## Volume per atom and density for a set of crystals that contain sodium

Listed: volume per atom and density of 18 crystals that contain sodium, computed with r2SCAN in VASP. The mean atomic mass is given by the chemical formula alone and was not calculated.

```json
[
  {"crystal": "BaNa (CsCl type)", "volume per atom (Å³)": 52.8, "mean atomic mass (u)": 80.16, "density (g/cm³)": 2.52},
  {"crystal": "NaSrI3 (cubic perovskite)", "volume per atom (Å³)": 52.4, "mean atomic mass (u)": 98.26, "density (g/cm³)": 3.12},
  {"crystal": "NaI (P6_3/mmc)", "volume per atom (Å³)": 41.0, "mean atomic mass (u)": 74.95, "density (g/cm³)": 3.03},
  {"crystal": "NaTlTe2 (P-4m2)", "volume per atom (Å³)": 39.9, "mean atomic mass (u)": 120.64, "density (g/cm³)": 5.03},
  {"crystal": "NaI (R-3m)", "volume per atom (Å³)": 33.9, "mean atomic mass (u)": 74.95, "density (g/cm³)": 3.67},
  {"crystal": "NaInTe (P-6m2)", "volume per atom (Å³)": 30.3, "mean atomic mass (u)": 88.47, "density (g/cm³)": 4.84},
  {"crystal": "NaCdCl3 (cubic perovskite)", "volume per atom (Å³)": 27.6, "mean atomic mass (u)": 48.35, "density (g/cm³)": 2.91},
  {"crystal": "Na3SF (Pm-3m)", "volume per atom (Å³)": 27.3, "mean atomic mass (u)": 24.01, "density (g/cm³)": 1.46},
  {"crystal": "NaCr (CsCl type)", "volume per atom (Å³)": 25.4, "mean atomic mass (u)": 37.49, "density (g/cm³)": 2.45},
  {"crystal": "NaHg2 (P6/mmm)", "volume per atom (Å³)": 24.4, "mean atomic mass (u)": 141.39, "density (g/cm³)": 9.61},
  {"crystal": "NaGeSe (P4/nmm)", "volume per atom (Å³)": 22.2, "mean atomic mass (u)": 58.20, "density (g/cm³)": 4.36},
  {"crystal": "NaCl (rock salt)", "volume per atom (Å³)": 21.9, "mean atomic mass (u)": 29.22, "density (g/cm³)": 2.22},
  {"crystal": "Na3TeH (Pm-3m)", "volume per atom (Å³)": 20.9, "mean atomic mass (u)": 39.52, "density (g/cm³)": 3.15},
  {"crystal": "NaCl (CsCl type)", "volume per atom (Å³)": 20.5, "mean atomic mass (u)": 29.22, "density (g/cm³)": 2.37},
  {"crystal": "NaLi4Hg (F-43m)", "volume per atom (Å³)": 19.8, "mean atomic mass (u)": 41.89, "density (g/cm³)": 3.52},
  {"crystal": "NaSnH3 (cubic perovskite)", "volume per atom (Å³)": 14.8, "mean atomic mass (u)": 28.94, "density (g/cm³)": 3.25},
  {"crystal": "NaH (rock salt)", "volume per atom (Å³)": 13.7, "mean atomic mass (u)": 12.00, "density (g/cm³)": 1.45},
  {"crystal": "NaLaMnMoO6 (F-43m)", "volume per atom (Å³)": 11.4, "mean atomic mass (u)": 40.88, "density (g/cm³)": 5.97}
]
```

A tendency is seen: as the volume per atom rises, the mean atomic mass mostly rises with it. The trend is not followed by Na3SF and NaLi4Hg. The volume per atom of Na3SF is larger (27.3 Å³, against 19.8 Å³ for NaLi4Hg), while the mean atomic mass of Na3SF, at 24.01 u, is lower than the 41.89 u of NaLi4Hg. BaNa has the largest volume per atom in the table, at 52.8 Å³. NaLaMnMoO6 has the smallest, at 11.4 Å³.